Volume per atom, density and density of states near the Fermi level, computed for crystals that contain molybdenum

For 8 crystals that contain molybdenum, this entry gives volume per atom, density and density of states near the Fermi level as obtained from BLYP calculations in Quantum ESPRESSO 7.5.

```
crystal  structure  volume per atom (Å³)  density (g/cm³)  DOS within 0.2 eV of the Fermi level (states/eV per atom)
TiMoN2    P6_3/mmc                 10.32            6.913                                                       0.67
MoB2        P6/mmm                  9.15            7.112                                                       0.55
WMoN2        P-6m2                 10.71           11.928                                                       0.62
W4Mo          C2/m                 16.64           16.596                                                       0.54
TiMoN2        Pmm2                 10.25            6.958                                                       0.09
AlRu2Mo    Heusler                 14.86            9.082                                                       1.06
NbMoN2    P6_3/mmc                 10.96            8.214                                                       0.31
TaMoN2    P6_3/mmc                 10.94           11.570                                                       0.29
```

Between MoB2, at 9.15 Å³, and W4Mo, at 16.64 Å³, lie all other volumes per atom of the table. Crystals with a higher density tend to have a larger volume per atom as well.

Against the trend, MoB2 combines a higher density than TiMoN2 (P6_3/mmc) (7.112 g/cm³ versus 6.913 g/cm³) with a smaller volume per atom (9.15 Å³ versus 10.32 Å³). In the comparison of WMoN2 with AlRu2Mo, too, the tendency does not hold. With 11.928 g/cm³, WMoN2 has the higher density of the two (AlRu2Mo: 9.082 g/cm³), yet its volume per atom of 10.71 Å³ is smaller than the 14.86 Å³ found for AlRu2Mo. The density of a crystal equals its mean atomic mass over its volume per atom. For mass in u and volume in Å³, a factor of 1.6605 converts the result to g/cm³.